# Crystals of space group I-4 compared by mean nearest-neighbour distance and density

The mean nearest-neighbour distance and density listed here for 10 crystals of space group I-4 are calculated values (PET-OMat-S, UPET). The mean atomic mass is not a calculated result but follows from the formula.

```
crystal     mean atomic mass (u)  mean nearest-neighbour distance (Å)  density (g/cm³)
Sc2CdTe4                     102                                 2.82            4.443
Mg2GeSe4                      62                                 2.47            3.845
Ga4Si2SeS                     56                                 2.43            4.003
ZnAu2SiSe4                   100                                 2.43            6.771
Zr2HfTiO8                     45                                 1.98            6.612
Zr2HfSiO8                     43                                 1.89            6.576
HfGe5N8                       47                                 1.87            6.274
HfSi5N8                       31                                 1.77            4.786
SnSiO4                        35                                 1.69            3.163
HfC5N8                        25                                 1.40            4.556
```

The mean nearest-neighbour distance ranges from 1.40 Å for HfC5N8 to 2.82 Å for Sc2CdTe4. Crystals with a higher mean atomic mass tend to have a larger mean nearest-neighbour distance. The tendency fails for ZnAu2SiSe4 compared with Mg2GeSe4. Its mean atomic mass is higher (100 u against 62 u), but its mean nearest-neighbour distance is smaller (2.43 Å against 2.47 Å).

Calculations of this kind do not show whether all of these crystals can be made. Some exist only on paper.